Please find below the lattice parameter a and maximum zone-centre phonon frequency without LO shift of 8 crystals of space group P3m1 that contain antimony, which I calculated with PET-OMAD-S+D3(BJ) in UPET.

| crystal | a (Å) | max. phonon at Γ, no LO shift (cm⁻¹) |
|---|---|---|
| Al2SbAs | 4.124 | 363.8 |
| Ga2InSb3 | 4.358 | 217.3 |
| ScGaSb2 | 4.301 | 271.6 |
| Al2GaSb3 | 4.292 | 335.2 |
| GaInSbP | 4.173 | 336.9 |
| Al2SbP | 4.041 | 415.4 |
| InAlSb2 | 4.403 | 307.9 |
| GaInSb2 | 4.389 | 212.3 |

The largest lattice parameter a belongs to InAlSb2 (4.403 Å), and the smallest lattice parameter a to Al2SbP (4.041 Å). There is a general tendency for the maximum zone-centre phonon frequency without LO shift to be lower where the lattice parameter a is larger. For InAlSb2 and Ga2InSb3 the tendency is reversed. The lattice parameter a is 4.403 Å for InAlSb2 and 4.358 Å for Ga2InSb3, while the maximum zone-centre phonon frequency without LO shift is 307.9 cm⁻¹ and 217.3 cm⁻¹, so that the maximum zone-centre phonon frequency without LO shift of InAlSb2 is higher despite its larger lattice parameter a. Taking separately the 4 crystals that contain indium, I find a mean lattice parameter a of 4.331 Å, compared with 4.189 Å for the other crystals. For InAlSb2 and GaInSb2, the lattice parameter a hardly differs (4.403 Å against 4.389 Å), while the maximum zone-centre phonon frequency without LO shift differs clearly (307.9 cm⁻¹ against 212.3 cm⁻¹).